**Calculated minimum direct gap, density and maximum zone-centre phonon frequency without LO shift across crystals of three elements**

We compute the minimum direct gap, density and maximum zone-centre phonon frequency without LO shift of 13 crystals of three elements with r2SCAN, using the unnamed code, and collect the results in the table. Unlike the other columns, the mean atomic mass depends only on the formula.

```
crystal   structure  mean atomic mass (u)  minimum direct gap (eV)  density (g/cm³)  max. phonon at Γ, no LO shift (cm⁻¹)
BeSO4           I-4                 17.51                      8.1            2.500                                  1136
GeSO3        P2_1/m                 30.54                      3.9            3.183                                   939
Na3NbO8       I-42m                 24.16                      3.2            3.286                                   908
ZrSi7C8          Pm                 23.99                      2.2            3.606                                   899
Ga2SiS        I-42d                 49.90                      1.9            3.850                                   412
Al2Ga3N5        R3m                 33.32                      2.9            5.032                                   831
Y5GaN6        P-6m2                 49.86                      1.4            5.077                                   748
LaNbO4       I4_1/a                 49.30                      4.8            5.782                                   807
BSbO4      I4_1/amd                 32.76                      2.4            6.055                                   975
Ga5InN6        P3m1                 45.62                      1.2            6.293                                   736
PbTiO3         P4mm                 60.61                      3.2            7.599                                   741
TlBiSe2        R-3m                142.83                      0.5            7.864                                   148
ReTeS         F-43m                115.29                      0.8            8.823                                   449
```

The maximum zone-centre phonon frequency without LO shift ranges from 148 cm⁻¹ for TlBiSe2 to 1136 cm⁻¹ for BeSO4. Where the mean atomic mass is higher, the maximum zone-centre phonon frequency without LO shift is usually lower.

BSbO4 and ZrSi7C8 run against this tendency: BSbO4 has the higher mean atomic mass of the two (32.76 u against 23.99 u), yet its maximum zone-centre phonon frequency without LO shift, 975 cm⁻¹, is higher than that of ZrSi7C8, 899 cm⁻¹. For the 6 crystals that contain oxygen, the mean maximum zone-centre phonon frequency without LO shift is 918 cm⁻¹, while the remaining crystals average 603 cm⁻¹.